Crystals that contain fluorine: band gaps

The rows hold 9 crystals that contain fluorine. Their band gaps are calculated values, obtained with LDA in the unnamed code. The mean atomic mass was not computed. It is read off the chemical formula.

```json
[
  {"crystal": "ScF3", "structure": "Pm-3m", "band gap (eV)": 6.4, "mean atomic mass (u)": 25.5},
  {"crystal": "CaF2", "structure": "fluorite", "band gap (eV)": 7.4, "mean atomic mass (u)": 26.0},
  {"crystal": "CaF2", "structure": "Pnma", "band gap (eV)": 8.0, "mean atomic mass (u)": 26.0},
  {"crystal": "YOF", "structure": "R-3m", "band gap (eV)": 5.0, "mean atomic mass (u)": 41.3},
  {"crystal": "BaMgAsF", "structure": "P4/nmm", "band gap (eV)": 1.5, "mean atomic mass (u)": 63.9},
  {"crystal": "HgF2", "structure": "fluorite", "band gap (eV)": 0.7, "mean atomic mass (u)": 79.5},
  {"crystal": "BiOF", "structure": "P4/nmm", "band gap (eV)": 3.0, "mean atomic mass (u)": 81.3},
  {"crystal": "Hg3S2F2", "structure": "I2_13", "band gap (eV)": 2.0, "mean atomic mass (u)": 100.6},
  {"crystal": "TlF", "structure": "Pbcm", "band gap (eV)": 2.8, "mean atomic mass (u)": 111.7}
]
```

Mean atomic mass and band gap run in opposite directions, as a rule. A higher mean atomic mass mostly comes with a smaller band gap. Compare TlF with HgF2. The mean atomic mass is 111.7 u for TlF and 79.5 u for HgF2. The band gap is 2.8 eV and 0.7 eV. So TlF has the higher mean atomic mass and yet the larger band gap. The band gap of CaF2 (Pnma) is the largest here, at 8.0 eV. That of HgF2 is the smallest, at 0.7 eV.